Calculated lattice parameter c and mean nearest-neighbour distance for crystals of space group Amm2 that contain gallium

So what we're looking at is lattice parameter c and mean nearest-neighbour distance for 7 crystals of space group Amm2 that contain gallium, all calculated with WC in SIESTA 5.4.2.

| crystal | c (Å) | mean nearest-neighbour distance (Å) |
|---|---|---|
| AlGa7Ag4 | 12.775 | 2.642 |
| AlGa7Au4 | 12.367 | 2.636 |
| Zn4AlGa7 | 12.203 | 2.584 |
| AlGa7Pt4 | 11.890 | 2.566 |
| Ga4SbAs3 | 11.637 | 2.491 |
| Ga4SbP3 | 11.303 | 2.405 |
| GaCuS2 | 10.590 | 2.273 |

For lattice parameter c, the two ends are AlGa7Ag4 at 12.775 Å and GaCuS2 at 10.590 Å. Here the order by mean nearest-neighbour distance and the order by lattice parameter c agree completely, without a single exception. For the lattice parameter c, the 4 crystals that contain aluminium give a mean of 12.309 Å, and all the others a mean of 11.177 Å.